## Electron affinity and band gap of films with (0001) faces

Here we look at 15 films with (0001) faces. Their electron affinity and band gap, given in the table, come from calculations with PBEsol carried out in SIESTA.

```
crystal           crystal structure                               film  electron affinity (eV)  band gap (eV)
SiO2(0001)                   P3_221                             12.7 Å                     4.6           3.85
Ga2O3(0001)                    R-3c                             13.5 Å                     4.2           2.77
La2O3(0001)                   P-3m1                             12.1 Å                     1.5           4.00
Ge15As2N18(0001)                  –             8 Å, As at the surface                     4.6           0.85
Lu2O3(0001)                   P-3m1                             11.3 Å                     2.9           3.57
GeO2(0001)                   P3_221                              9.5 Å                     4.9           3.21
Ge15P2N18(0001)                   –              8 Å, P at the surface                     4.7           0.91
CaMg2Bi2(0001)                P-3m1                             22.8 Å                     2.8           0.56
Ge(0001)                   P6_3/mmc                   13.4 Å, H-capped                     4.0           0.22
In2O3(0001)                    R-3c                              4.9 Å                     4.5           1.31
Ge15Sb2N18(0001)                  –             8 Å, Sb at the surface                     4.3           0.72
Si4H(0001)                        –   13 Å, H-capped, H at the surface                     3.8           0.64
Si4Br(0001)                       –  13 Å, H-capped, Br at the surface                     4.3           0.50
GaInO3(0001)                    R-3                              9.4 Å                     4.5           1.93
Ge3N4(0001)                       –              8 Å, N at the surface                     5.2           0.69
```

Of all the crystals in the table, Ge3N4(0001) has the largest electron affinity, 5.2 eV, and La2O3(0001) the smallest, 1.5 eV. If we compare the electron affinity with the band gap, no clear pattern emerges from these crystals. If we split the table, the 6 crystals that contain germanium come to a mean electron affinity of 4.6 eV, and the remaining ones to 3.7 eV.